For 10 crystals that contain tin, the bulk modulus, volume per atom and minimum optical phonon frequency were calculated with PBEsol using VASP, and the values are given below.

| crystal | structure | bulk modulus (GPa) | volume per atom (Å³) | min. optical phonon at Γ (cm⁻¹) |
|---|---|---|---|---|
| Ni2AgSn | Heusler | 158.56 | 14.1 | 151 |
| SrAlSnH | P3m1 | 44.13 | 21.5 | 111 |
| CdSnSe2 | R-3m | 62.87 | 24.4 | 70 |
| TiSiSn2O8 | P-1 | 212.48 | 10.6 | 66 |
| MgSnPbS3 | P3m1 | 65.45 | 22.4 | 56 |
| BaSnTe2 | R-3m | 37.73 | 36.8 | 54 |
| SiGeSn2 | R3m | 56.79 | 28.0 | 46 |
| TiSi2SnO8 | Pmmm | 239.50 | 9.6 | 17 |
| HfSnO3 | cubic perovskite | 181.93 | 13.7 | -173 |
| BaCaSn2O6 | Fm-3m | 156.13 | 13.5 | -198 |

Of all entries, BaSnTe2 has the largest volume per atom, at 36.8 Å³, while TiSi2SnO8 has the smallest, at 9.6 Å³. Where the volume per atom is larger, the bulk modulus is mostly lower. One exception is given by CdSnSe2, whose volume per atom (24.4 Å³) is larger than that of SrAlSnH (21.5 Å³) while its bulk modulus (62.87 GPa) is higher than that of SrAlSnH (44.13 GPa). Averaged over the 4 crystals that contain oxygen, the volume per atom is 11.8 Å³, while the remaining crystals average 24.5 Å³.

The phonon frequencies are tabulated with imaginary frequencies given a negative sign. An imaginary frequency signals that the structure, as set up, is not stable.